## Calculated outward shift of the neighbours, maximum shift of a host atom and defect formation energy of point defects in crystals that contain palladium

For this exercise we take 13 point defects in crystals that contain palladium and tabulate their outward shift of the neighbours, maximum shift of a host atom and defect formation energy. Every value was calculated with PBEsol, using Quantum ESPRESSO.

| crystal | crystal structure | defect | mean outward shift of neighbours (Å) | max. shift of a host atom (Å) | defect formation energy (eV) |
|---|---|---|---|---|---|
| K2PdCl4 | P4/mmm | Pd vacancy, +0.75% biaxial strain in the (001) plane, cell of 27 atoms | 0.182 | 0.2 | 3.5 |
| Al3Pd2 | P-3m1 | Al-on-Pd antisite, cell of 30 atoms | 0.051 | 0.2 | 3.3 |
| ScPdSb | Imm2 | Sb-on-Sc antisite, +0.75% biaxial strain in the (110) plane, cell of 24 atoms | 0.032 | 0.1 | 2.9 |
| PdPtSi | I-4m2 | Si-on-Pd antisite, cell of 24 atoms | 0.023 | 0.1 | 1.9 |
| TlPd5As | P4/mmm | Tl-on-Pd antisite (12-fold site), cell of 28 atoms | 0.042 | 0.1 | 1.7 |
| TiPdGe | P-62m | Pd-on-Ge antisite (next to 6 Pd and 3 Ti), cell of 27 atoms | 0.024 | 0.1 | 1.5 |
| LiPd7 | Fm-3m | Li vacancy, cell of 31 atoms | -0.022 | 0.0 | 1.2 |
| PdPt | R-3m | Pd vacancy, cell of 31 atoms | -0.056 | 0.1 | 1.1 |
| PdPtGe | P-62m | Pd vacancy, cell of 26 atoms | -0.012 | 0.1 | 1.0 |
| AuPd3Sn2 | P-3m1 | Au vacancy, cell of 35 atoms | -0.026 | 0.3 | 0.5 |
| FePd3 | Cu3Au type | Fe-on-Pd antisite, cell of 32 atoms | -0.032 | 0.0 | 0.1 |
| ZrPd3 | Cu3Au type | Zr vacancy, cell of 31 atoms | -0.010 | 0.0 | -0.1 |
| MgPd3 | Cu3Au type | Pd-on-Mg antisite, cell of 32 atoms | -0.009 | 0.0 | -0.3 |

At one end of the range of outward shifts of the neighbours stands the Pd vacancy in K2PdCl4, with 0.182 Å. At the other end is the Pd vacancy in PdPt, with -0.056 Å. Crystals with a higher defect formation energy tend, on the whole, to have a larger outward shift of the neighbours as well. Compare the Pd vacancy in PdPt with the Pd-on-Mg antisite in MgPd3. The defect formation energy of the Pd vacancy in PdPt is higher (1.1 eV against -0.3 eV), while its outward shift of the neighbours is smaller (-0.056 Å against -0.009 Å).